### Table of volume per atom, birefringence, band gap and refractive index for crystals that contain calcium

Below are volume per atom, birefringence, band gap and refractive index of 9 crystals that contain calcium, all computed with r2SCAN+D4 using the unnamed plane-wave code.

| crystal | volume per atom (Å³) | birefringence, extraordinary less ordinary index | band gap (eV) | long-wavelength refractive index |
|---|---|---|---|---|
| Ca2CdO3 (P-3m1) | 13.4 | −0.03 | 3.052 | 2.0 |
| Ca2ZnO3 (P-3m1) | 12.2 | −0.04 | 3.808 | 2.0 |
| Sr3CaO4 (Pm-3m) | 16.3 | 0.00 | 3.819 | 1.9 |
| SrCaO2 (P4/mmm) | 15.5 | 0.00 | 3.854 | 1.9 |
| SrCa3O4 (Pm-3m) | 14.6 | 0.00 | 3.893 | 1.9 |
| CaO (rock salt) | 13.7 | 0.00 | 4.197 | 1.9 |
| Ca2MgO3 (P-3m1) | 12.2 | 0.00 | 4.594 | 1.9 |
| Ca2SiO4 (I4/mmm) | 10.5 | 0.01 | 4.916 | 1.9 |
| CaF2 (fluorite) | 13.3 | 0.00 | 8.066 | 1.5 |

Of all entries, CaF2 has the largest band gap, at 8.066 eV, and Ca2CdO3 the smallest, at 3.052 eV. A higher refractive index mostly goes with a smaller band gap.